**Calculated median optical transition energy, density and mean nearest-neighbour distance of crystals of three elements**

The following table contains calculated median optical transition energy, density and mean nearest-neighbour distance for 8 crystals of three elements. The calculations used r2SCAN as implemented in VASP.

| crystal | median optical transition energy (eV) | density (g/cm³) | mean nearest-neighbour distance (Å) |
|---|---|---|---|
| SiGeO4 (I-4) | 12.54 | 2.977 | 1.6441 |
| Li3BiO4 (I-43m) | 7.40 | 5.974 | 1.9992 |
| SrGeO3 (cubic perovskite) | 10.09 | 6.254 | 2.0626 |
| AgNbO3 (P4mm) | 6.07 | 6.586 | 2.0686 |
| PbTiO3 (cubic perovskite) | 5.72 | 8.302 | 2.1269 |
| Mo3Si4Ge2 (C2) | 2.85 | 7.248 | 2.5698 |
| MoSiGe (P3_212) | 2.66 | 7.684 | 2.6015 |
| Mo3SiGe5 (C2) | 2.23 | 8.493 | 2.6145 |

Of the crystals listed, SiGeO4 has the highest median optical transition energy (12.54 eV) and Mo3SiGe5 the lowest (2.23 eV). The median optical transition energy tends to fall as the mean nearest-neighbour distance rises across the table. SrGeO3 departs from this tendency: its mean nearest-neighbour distance is larger than that of Li3BiO4 (2.0626 Å against 1.9992 Å), yet its median optical transition energy is higher (10.09 eV against 7.40 eV).